The table holds mean nearest-neighbour distance and isotopically pure lattice thermal conductivity at 300 K for 10 crystals of three elements. The values come from PET-OMat-S calculations run in UPET.

```
crystal      structure  mean nearest-neighbour distance (Å)  lattice thermal conductivity at 300 K, single isotopes (W/(m K))
MgCd2Se3         I-4m2                               2.6434                                                              6.32
LiMgP     half-Heusler                               2.6004                                                              9.61
GaAl3As4         I-42m                               2.4832                                                             36.26
Ga3InP4          I-42m                               2.4088                                                             43.96
LiBeP           P4/nmm                               2.3406                                                              8.48
AlBAs2           P-4m2                               2.2390                                                             76.75
Al6P5N            P31m                               2.1871                                                             46.60
GaIn3N4           P3m1                               2.0983                                                             49.28
ScGaN2             R3m                               2.0120                                                             50.15
Al2BN3           I-4m2                               1.7738                                                             38.70
```

Crystals with a higher isotopically pure lattice thermal conductivity at 300 K mostly have a smaller mean nearest-neighbour distance. AlBAs2 and Al2BN3 do not fit. The isotopically pure lattice thermal conductivity at 300 K is higher for AlBAs2 (76.75 W/(m K) against 38.70 W/(m K)), while the mean nearest-neighbour distance of AlBAs2 is larger (2.2390 Å against 1.7738 Å). Averaged over the 4 crystals that contain aluminium, the isotopically pure lattice thermal conductivity at 300 K is 49.58 W/(m K). For the remaining crystals it is 27.97 W/(m K).